**Table of band gap and mean nearest-neighbour distance for films that contain gallium**

The band gap and mean nearest-neighbour distance given here for 9 films that contain gallium come from PBEsol calculations in the unnamed plane-wave code.

| crystal | crystal structure | film | band gap (eV) | mean nearest-neighbour distance (Å) |
|---|---|---|---|---|
| Al2GaCo3(110) | P4/mmm | 6.0 Å | 0.0 | 2.411 |
| GaPd2Sb(100) | Pmn2_1 | 5.6 Å | 0.0 | 2.525 |
| Ga3Ir(100) | P4_2/mnm | 13.0 Å | 0.0 | 2.437 |
| ZnGaCuIr(100) | I-4m2 | 9.5 Å | 0.0 | 2.540 |
| Ga5Bi3As2(110) | – | 11 Å, As at the surface | 0.0 | 2.592 |
| GaBSb2(11-20) | R3m | 8.0 Å | 0.3 | 2.346 |
| Ga2In3As5(100) | Imm2 | 6.3 Å | 0.4 | 2.519 |
| GaAg2BS4(100) | I-4 | 11.0 Å | 0.9 | 2.108 |
| GaAlN2(110) | – | 8 Å, Al at the surface | 1.0 | 2.042 |

- Of these crystals, Ga5Bi3As2(110) has the largest mean nearest-neighbour distance, at 2.592 Å, and GaAlN2(110) the smallest mean nearest-neighbour distance, at 2.042 Å.
- A larger band gap tends to go with a smaller mean nearest-neighbour distance.
- The tendency fails for Ga2In3As5(100) compared with Al2GaCo3(110): band gap 0.4 eV against 0.0 eV, yet mean nearest-neighbour distance 2.519 Å against 2.411 Å, so its mean nearest-neighbour distance is larger despite its larger band gap.